We look at 10 crystals of space group P-3m1 in this table. The mean nearest-neighbour distances were calculated with PBEsol, using VASP. No calculation is behind the mean atomic mass. You can read it off the formula.

```
crystal	mean nearest-neighbour distance (Å)	mean atomic mass (u)
ScTiAl2O6	1.91	24
Zn3P2	2.45	52
NiSnS2	2.48	60
Nd2O3	2.33	67
HfMo2N3	2.16	69
LiTiTe2	2.80	78
Ni5CuSn6	2.54	89
Ba3ZnCd2	3.53	117
In6Au2Pb	2.88	143
Pb6Te5Se	3.18	163
```

- Ba3ZnCd2 has the largest mean nearest-neighbour distance in the table, at 3.53 Å. ScTiAl2O6 has the smallest mean nearest-neighbour distance, at 1.91 Å.
- In most cases a larger mean nearest-neighbour distance goes with a higher mean atomic mass.
- Zn3P2 and HfMo2N3 break the pattern. Zn3P2 has the larger mean nearest-neighbour distance, at 2.45 Å against 2.16 Å. Its mean atomic mass, 52 u, is lower than the 69 u of HfMo2N3.